Crystals that contain zirconium: bulk modulus and band gap

For 6 crystals that contain zirconium, bulk modulus and band gap were computed with the unnamed plane-wave code at the r2SCAN level and are collected below. No calculation enters the mean atomic mass, which is fixed by the formula.

```
crystal                    bulk modulus (GPa)  mean atomic mass (u)  band gap (eV)
SrZrO3 (cubic perovskite)                 167                 45.37            3.9
ZrTeSe (P4/nmm)                            59                 99.27            0.5
CaZrN2 (R-3m)                             175                 39.83            0.8
ZrB2 (AlB2 type)                          242                 37.61            0.0
PbZrO3 (Amm2)                             132                 69.28            3.1
ZrSi2 (Cmcm)                              127                 49.13            0.0
```

Crystals with a higher mean atomic mass tend to have a lower bulk modulus. An exception is PbZrO3, whose mean atomic mass of 69.28 u exceeds that of ZrSi2 (49.13 u), yet whose bulk modulus (132 GPa) is higher than that of ZrSi2 (127 GPa).